# Density and volume per atom in crystals that contain hafnium

The following table contains calculated density and volume per atom for 15 crystals that contain hafnium. The calculations used PBE as implemented in Quantum ESPRESSO. Values of the mean atomic mass were not calculated but follow from the composition stated in the formula.

```
crystal      structure  density (g/cm³)  volume per atom (Å³)  mean atomic mass (u)
Hf4Co4Si7       I4/mmm             9.13                  13.9                    76
ZrHfTiN3          P3m1             8.90                  11.2                    60
Hf2Ti3N5          R-3m             9.02                  10.5                    57
HfNb2CN2         P-3m1             9.89                  11.3                    67
HfTi3Si8          C222             5.14                  14.7                    46
HfTaNb2MoC5       Imm2            10.31                  11.3                    70
Hf2Ag             Cmcm            12.54                  20.5                   155
Hf3Ti             Imm2            11.35                  21.3                   146
HfS            WC type            10.13                  17.3                   105
HfTa2Nb4N7          Cm            10.91                  11.0                    72
Cs2HfCl6         Fm-3m             3.52                  34.5                    73
HfWO4           P4/mmm            11.22                  10.5                    71
HfAgS2             R3m             7.48                  19.4                    88
Hf3Ti4N7          Immm             9.22                  10.6                    59
Hf8O13             R-3             9.01                  14.4                    78
```

HfTa2Nb4N7 and Cs2HfCl6 have nearly the same mean atomic mass (72 u and 73 u) but clearly different values of volume per atom (11.0 Å³ and 34.5 Å³). A higher mean atomic mass tends to accompany a larger volume per atom, though not in every case. Contrary to this tendency, the volume per atom of HfTa2Nb4N7 (11.0 Å³) is smaller than that of HfTi3Si8 (14.7 Å³), even though the mean atomic mass of HfTa2Nb4N7 (72 u) is higher than that of HfTi3Si8 (46 u). The mean volume per atom is 10.9 Å³ for the 5 crystals that contain nitrogen and 17.8 Å³ for the rest. Compared with measurement, volumes from PBE are generally a little too large. The densities derived from them are accordingly a little too small.